# Maximum shift of a host atom, defect formation energy, gap between filled and empty levels and outward shift of the neighbours of point defects in crystals that contain germanium from calculation

Calculations with r2SCAN in VASP provided the maximum shift of a host atom, defect formation energy, gap between filled and empty levels and outward shift of the neighbours of the 16 point defects in crystals that contain germanium listed here.

```json
[
  {"crystal": "Ge2SiN4", "crystal structure": "P2_1/m", "defect": "Si-on-Ge antisite (site 1 of 2), cell of 28 atoms", "max. shift of a host atom (Å)": 0.1, "defect formation energy (eV)": -2.55, "gap between filled and empty levels (eV)": 3.45, "mean outward shift of neighbours (Å)": -0.1},
  {"crystal": "SiGe", "crystal structure": "zinc blende", "defect": "Si-on-Ge antisite, cell of 54 atoms", "max. shift of a host atom (Å)": 0.0, "defect formation energy (eV)": -0.09, "gap between filled and empty levels (eV)": 0.77, "mean outward shift of neighbours (Å)": 0.0},
  {"crystal": "Si14GeSn", "crystal structure": "P-42m", "defect": "Ge-on-Si antisite (site 3 of 5), cell of 32 atoms", "max. shift of a host atom (Å)": 0.0, "defect formation energy (eV)": -0.01, "gap between filled and empty levels (eV)": 0.51, "mean outward shift of neighbours (Å)": 0.0},
  {"crystal": "Si4Ge5Sn", "crystal structure": "Imm2", "defect": "Sn-on-Ge antisite (site 5 of 5), cell of 30 atoms", "max. shift of a host atom (Å)": 0.1, "defect formation energy (eV)": 0.32, "gap between filled and empty levels (eV)": 0.46, "mean outward shift of neighbours (Å)": 0.1},
  {"crystal": "ZnGeP2", "crystal structure": "I-42d", "defect": "Zn-on-Ge antisite, cell of 32 atoms", "max. shift of a host atom (Å)": 0.1, "defect formation energy (eV)": 1.11, "gap between filled and empty levels (eV)": 0.00, "mean outward shift of neighbours (Å)": 0.0},
  {"crystal": "Si2GeSn", "crystal structure": "Pmm2", "defect": "Si vacancy (next to 4 Sn), cell of 23 atoms", "max. shift of a host atom (Å)": 0.4, "defect formation energy (eV)": 1.65, "gap between filled and empty levels (eV)": 0.00, "mean outward shift of neighbours (Å)": -0.4},
  {"crystal": "Ge4Te3Se", "crystal structure": "Cm", "defect": "Te vacancy (site 2 of 2), cell of 23 atoms", "max. shift of a host atom (Å)": 2.0, "defect formation energy (eV)": 1.84, "gap between filled and empty levels (eV)": 0.39, "mean outward shift of neighbours (Å)": -0.4},
  {"crystal": "Hf2NiPtGe2", "crystal structure": "P-4m2", "defect": "Ni vacancy, cell of 23 atoms", "max. shift of a host atom (Å)": 0.2, "defect formation energy (eV)": 1.95, "gap between filled and empty levels (eV)": 0.02, "mean outward shift of neighbours (Å)": -0.1},
  {"crystal": "Ge2Sn4Te3Se3", "crystal structure": "P3m1", "defect": "Te vacancy (site 3 of 3), cell of 35 atoms", "max. shift of a host atom (Å)": 0.5, "defect formation energy (eV)": 2.18, "gap between filled and empty levels (eV)": 0.25, "mean outward shift of neighbours (Å)": 0.0},
  {"crystal": "Si5GeSn2", "crystal structure": "P-42m", "defect": "Si vacancy (next to 1 Ge, 1 Si and 2 Sn), cell of 31 atoms", "max. shift of a host atom (Å)": 0.4, "defect formation energy (eV)": 2.26, "gap between filled and empty levels (eV)": 0.00, "mean outward shift of neighbours (Å)": -0.2},
  {"crystal": "MgGeN2", "crystal structure": "R3m", "defect": "N vacancy (next to 3 Ge and 1 Mg), cell of 27 atoms", "max. shift of a host atom (Å)": 0.1, "defect formation energy (eV)": 3.06, "gap between filled and empty levels (eV)": 0.00, "mean outward shift of neighbours (Å)": 0.0},
  {"crystal": "Si3Ge2", "crystal structure": "R3m", "defect": "Ge vacancy (site 3 of 4), cell of 29 atoms", "max. shift of a host atom (Å)": 0.2, "defect formation energy (eV)": 3.83, "gap between filled and empty levels (eV)": 0.00, "mean outward shift of neighbours (Å)": -0.2},
  {"crystal": "Mg4SiGeO8", "crystal structure": "P3m1", "defect": "O vacancy (site 1 of 4), cell of 27 atoms", "max. shift of a host atom (Å)": 0.2, "defect formation energy (eV)": 4.43, "gap between filled and empty levels (eV)": 3.92, "mean outward shift of neighbours (Å)": -0.2},
  {"crystal": "HfGeO4", "crystal structure": "P6_3mc", "defect": "O vacancy (site 2 of 2), cell of 35 atoms", "max. shift of a host atom (Å)": 0.4, "defect formation energy (eV)": 4.51, "gap between filled and empty levels (eV)": 4.23, "mean outward shift of neighbours (Å)": -0.3},
  {"crystal": "Zr3GeO8", "crystal structure": "I-42m", "defect": "Ge-on-Zr antisite (8-fold site), cell of 24 atoms", "max. shift of a host atom (Å)": 0.2, "defect formation energy (eV)": 8.93, "gap between filled and empty levels (eV)": 2.61, "mean outward shift of neighbours (Å)": -0.1},
  {"crystal": "Si5GeN8", "crystal structure": "Pm", "defect": "Si vacancy (site 3 of 5), cell of 27 atoms", "max. shift of a host atom (Å)": 0.2, "defect formation energy (eV)": 11.93, "gap between filled and empty levels (eV)": 0.00, "mean outward shift of neighbours (Å)": 0.1}
]
```

For these crystals, the outward shift of the neighbours and the gap between filled and empty levels appear unrelated. Crystals that contain oxygen, 3 in this table, reach a mean gap between filled and empty levels of 3.59 eV. The remaining crystals have a mean of 0.45 eV. Only neutral defects are considered, and their energies assume exchange of atoms with the pure elements.